## Comparing crystals that contain indium by band gap and effective electron mass

The following table holds results for 7 crystals that contain indium, namely their band gap and effective electron mass. These were computed with mBJ in VASP 6.6.1. The crystal structures used here were relaxed beforehand with PBEsol. Unlike the other columns, the mean atomic mass needs no calculation, since it is fixed by the formula alone.

```
crystal      structure  mean atomic mass (u)  band gap (eV)  electron mass (mₑ)
AlGaIn2N4          R3m                  47.8            1.3               0.185
AlGaIn2Se6          P1                  80.0            1.7               0.243
Ga3InN4           P3m1                  47.5            1.8               0.211
AlIn2AsP2         Imm2                  65.6            2.0               0.142
Al3InCd2Se8         C2                  75.2            2.7               0.263
Al7InN8             Cm                  26.0            3.5               0.368
ScInSi2O7         C2/m                  29.8            5.8               0.682
```

In this table, a larger band gap mostly goes along with a larger effective electron mass. This does not hold for AlIn2AsP2 and AlGaIn2Se6. Although AlIn2AsP2 has the larger band gap of the two (2.0 eV against 1.7 eV), its effective electron mass is smaller, at 0.142 mₑ against 0.243 mₑ.